All values in the table are calculated. They cover the effective electron mass and volume per atom of 11 crystals that contain oxygen and come from PBEsol runs in Quantum ESPRESSO 7.5.

```
crystal     structure  electron mass (mₑ)  volume per atom (Å³)
Ba2SrTi3O9         Pm                 0.7                 12.44
Si3CO8           Cmmm                 0.6                  7.51
TiSiO4           Cmmm                 0.8                  9.11
ZrSO           P4/nmm                 0.4                 13.42
In6MoO12          R-3                 0.3                 12.31
CsAuO            Cmcm                 1.0                 29.51
Li7NbO6            R3                 2.5                  9.14
SnSiO4         C222_1                 0.5                 16.13
LaScZnO4         I4mm                 0.7                 12.47
Ag3AsO3           R3c                 1.1                 13.82
AuReO4         I4_1/a                 0.5                 13.60
```

Li7NbO6 has the largest effective electron mass in the table (2.5 mₑ), and In6MoO12 the smallest effective electron mass (0.3 mₑ). Knowing the effective electron mass of a crystal here says little about its volume per atom.